For 11 crystals that contain cadmium, the volume per atom and band gap on the k-point mesh were calculated with PBE+U, using VASP. The table collects the results. A gap below 0.1 eV counts as zero.

| crystal | structure | volume per atom (Å³) | gap on the k-point mesh (eV) |
|---|---|---|---|
| CsCdFeF6 | Imma | 18.3 | 3.49 |
| Rb2Cd3NiF10 | P-1 | 17.5 | 2.92 |
| K2CdCoF6 | C2 | 15.9 | 2.80 |
| KMnCdF6 | Imma | 15.7 | 2.61 |
| LiVCdO4 | P4_322 | 12.0 | 2.04 |
| Mn3CdO7 | R-3 | 12.5 | 1.56 |
| CdCoRhO4 | Pnma | 10.4 | 0.50 |
| Mn4CdO8 | R-3m | 13.3 | 0.00 |
| Cr2CdP2O10 | Fddd | 11.1 | 0.00 |
| EuCd2Ni4 | I4/mcm | 17.5 | 0.00 |
| Eu2Zn11Cd6 | R-3m | 19.7 | 0.00 |

The 4 crystals that contain fluorine have a mean band gap on the k-point mesh of 2.96 eV, the others one of 0.59 eV. The band gap on the k-point mesh does not follow the volume per atom in any clear way within this set.